## Crystals that contain magnesium and their effective hole mass and effective electron mass

For 7 crystals that contain magnesium, the effective hole mass and effective electron mass were calculated with PBE+D4, using CP2K. The results are given in the following table. The calculations used structures that had previously been relaxed with PBEsol. The mean atomic mass given in the table was not a result of the calculations but followed directly from the chemical formula.

\begin{tabular}{lrrrr}
\hline
crystal & structure & hole mass (mₑ) & mean atomic mass (u) & electron mass (mₑ) \\
\hline
Mg2HgTe3 & P3m1 & 0.163 & 105 & 0.07 \\
MgCd4Te2Se3 & R3m & 0.211 & 97 & 0.07 \\
MgZnSe2 & P3m1 & 0.337 & 62 & 0.13 \\
Mg3Zn4CdO8 & Pm & 0.675 & 36 & 0.20 \\
Mg2AlTlI8 & Cmmm & 0.463 & 108 & 0.47 \\
Mg3Zn5SeS7 & P3m1 & 0.447 & 44 & 0.19 \\
Mg2AlTlBr8 & Cmmm & 0.527 & 77 & 0.50 \\
\hline
\end{tabular}

The 3 crystals that contain selenium had a mean effective electron mass of 0.13 mₑ, against 0.31 mₑ for the others. The effective hole mass and the effective electron mass tended to rise together: where the effective hole mass was larger, the effective electron mass was usually larger as well. A comparison of Mg3Zn4CdO8 and Mg2AlTlI8 gave a contrary result: Mg3Zn4CdO8 had a larger effective hole mass (0.675 mₑ, against 0.463 mₑ for Mg2AlTlI8), but its effective electron mass was smaller (0.20 mₑ, against 0.47 mₑ).